# Band gap and electron affinity of films with (11-20) faces

This table holds band gap and electron affinity of 7 films with (11-20) faces. Each value is a revPBE+D3(BJ) result from SIESTA. All crystals were relaxed with PBEsol first.

```
crystal             crystal structure   film  band gap (eV)  electron affinity (eV)
GaAlSb2(11-20)                    R3m  8.7 Å            0.7                     3.8
MgGeN2(11-20)                    P3m1  8.0 Å            0.9                     3.6
Al3In2As2P3(11-20)                R3m  4.0 Å            2.0                     3.4
AlB2N3(11-20)                    P3m1  8.2 Å            2.2                     2.9
MgZn3CdS5(11-20)                  R3m  5.8 Å            2.9                     2.9
Li2Ag2BrCl3(11-20)                R3m  7.6 Å            2.9                     3.0
LaGaO3(11-20)                    R-3c  5.5 Å            3.1                     2.5
```

3.8 eV for GaAlSb2(11-20) is the largest electron affinity listed. The smallest is 2.5 eV, for LaGaO3(11-20). As a rule, where the band gap is larger, the electron affinity is smaller. Li2Ag2BrCl3(11-20) and AlB2N3(11-20) go against this. Li2Ag2BrCl3(11-20) has the larger band gap (2.9 eV against 2.2 eV), yet its electron affinity is larger: 3.0 eV against 2.9 eV.